The table lists the distance to the site's neighbours, change in volume per atom and maximum atomic spin moment of 7 sulfur-doped crystals that contain oxygen, calculated with HSE06 in the unnamed plane-wave code.

| crystal | crystal structure | defect | mean distance to neighbours (Å) | change in volume (%) | max. spin moment of an atom (μB) |
|---|---|---|---|---|---|
| VO2 | P4_2/mnm | S-doped, cell of 24 atoms | 2.3983 | 14.37 | 1.2 |
| Mg2VO3 | Immm | S-doped, cell of 36 atoms | 2.3059 | 4.49 | 2.4 |
| NiO | R-3m | S-doped, cell of 28 atoms | 2.2383 | 4.15 | 1.7 |
| Ba2LaRuO6 | R-3 | S-doped, cell of 30 atoms | 2.3451 | 3.51 | 1.9 |
| Ta2VO6 | P4_2/mnm | S-doped, cell of 36 atoms | 2.3172 | 2.85 | 2.4 |
| MgVO3 | Cmcm | S-doped, cell of 40 atoms | 2.0391 | 2.04 | 0.9 |
| LiH3C3N3ClO3 | R3m | S-doped, cell of 56 atoms | 2.0972 | 1.90 | 0.5 |

At the two ends of the change in volume per atom range are S-doped VO2, with 14.37 %, and S-doped LiH3C3N3ClO3, with 1.90 %. Sorting by distance to the site's neighbours roughly sorts by change in volume per atom too: a larger distance to the site's neighbours mostly goes with a larger change in volume per atom. An exception appears with S-doped Ba2LaRuO6, whose distance to the site's neighbours of 2.3451 Å exceeds that of S-doped Mg2VO3 (2.3059 Å). Its change in volume per atom, 3.51 %, is nevertheless smaller than that of S-doped Mg2VO3, 4.49 %.